### Crystals that contain oxygen: net spin moment per atom, degree of spin polarisation near the Fermi level and density of states near the Fermi level

Take 10 crystals that contain oxygen. Their net spin moment per atom, degree of spin polarisation near the Fermi level and density of states near the Fermi level were worked out with r2SCAN in the unnamed code, and that is what the table shows. All crystal structures had been relaxed with PBE before these calculations were run. Unlike the other columns, the mean atomic mass follows from the formula alone.

```
crystal    structure  net moment per atom (μB)  degree of spin polarisation (%)  mean atomic mass (u)  DOS within 0.2 eV of the Fermi level (states/eV per atom)
Nd2CuO4       I4/mmm                      0.83                               93                    59                                                       1.26
ZrTi2PbO6     P4/mmm                      0.17                               69                    49                                                       0.54
FeCuTeO         P3m1                      1.04                               50                    66                                                       0.51
MgCuO2        Pmn2_1                      0.25                               97                    30                                                       0.50
TiVO4           Cmmm                      0.17                              100                    27                                                       0.44
SrEu3O4        Pm-3m                      2.62                               87                    76                                                       0.40
GaCuO2          P3m1                      0.06                               59                    41                                                       0.33
Ti2NbPbO6     P4/mmm                      0.28                               69                    49                                                       0.32
BaHfTi2O6        R32                      0.19                               86                    51                                                       0.30
SrRuO3          Imma                      0.40                               99                    47                                                       0.26
```

If you run down the column, Nd2CuO4 has the highest density of states near the Fermi level at 1.26 states/eV per atom, and SrRuO3 has the lowest at 0.26 states/eV per atom. As far as this table goes, the density of states near the Fermi level and the mean atomic mass have no clear connection. The 4 crystals that contain copper have a mean density of states near the Fermi level of 0.65 states/eV per atom, while the others average 0.38 states/eV per atom.